Computed minimum direct gap, refractive index and birefringence for crystals of three elements

This entry collects 10 crystals of three elements. For each one I list the minimum direct gap, refractive index and birefringence, calculated in VASP 6.6.1 at the PBEsol level.

```
crystal          structure  minimum direct gap (eV)  long-wavelength refractive index  birefringence, extraordinary less ordinary index
VCu3S4               P-43m                    1.408                              2.73                                              0.00
Zn4BeSe5               I-4                    1.730                              2.66                                              0.00
Nb2PbO6              P-31m                    2.392                              2.40                                             −0.21
BaLiH3    cubic perovskite                    2.500                              2.30                                              0.00
ZrSiO4              P4/nbm                    3.517                              2.18                                             −0.08
Al6WO12                R-3                    3.205                              2.07                                             −0.04
MgGeO3                 R-3                    4.069                              1.90                                             −0.09
K3Sb2Cl9              P321                    2.574                              1.85                                              0.00
CaMgCl4             P4/mmm                    3.235                              1.83                                              0.01
Na3AsS4              P-43m                    2.769                              1.52                                              0.00
```

The minimum direct gap runs from 1.408 eV for VCu3S4 up to 4.069 eV for MgGeO3. Crystals with a higher refractive index mostly have a smaller minimum direct gap, though not in every case. One exception is ZrSiO4: its refractive index is higher than that of K3Sb2Cl9 (2.18 against 1.85), yet its minimum direct gap is larger (3.517 eV against 2.574 eV).